## Crystals that contain gallium and their calculated minimum direct gap, mean nearest-neighbour distance and density

For 6 crystals that contain gallium, the minimum direct gap, mean nearest-neighbour distance and density given below were calculated at the MS-B86bl level using VASP. The mean atomic mass requires no calculation beyond the formula and is given for reference.

| crystal | structure | mean atomic mass (u) | minimum direct gap (eV) | mean nearest-neighbour distance (Å) | density (g/cm³) |
|---|---|---|---|---|---|
| YGaCO | P6_3mc | 47 | 2.6 | 2.0726 | 5.60 |
| GaAlN2 | Pmn2_1 | 31 | 3.0 | 1.9074 | 4.70 |
| Ga2InAsP2 | I-4m2 | 65 | 0.9 | 2.4432 | 4.64 |
| GaP | zinc blende | 50 | 2.2 | 2.3706 | 4.08 |
| GaP | wurtzite | 50 | 1.6 | 2.3720 | 4.04 |
| Al2GaP3 | P3m1 | 36 | 2.4 | 2.3782 | 2.88 |

A higher mean atomic mass is, for the most part, accompanied by a smaller minimum direct gap. The tendency does not hold for YGaCO compared with Al2GaP3. Although the mean atomic mass of YGaCO is higher, 47 u as opposed to 36 u, its minimum direct gap of 2.6 eV is larger than the 2.4 eV of Al2GaP3. In terms of minimum direct gap, GaAlN2 (3.0 eV) and Ga2InAsP2 (0.9 eV) mark the two ends of the range.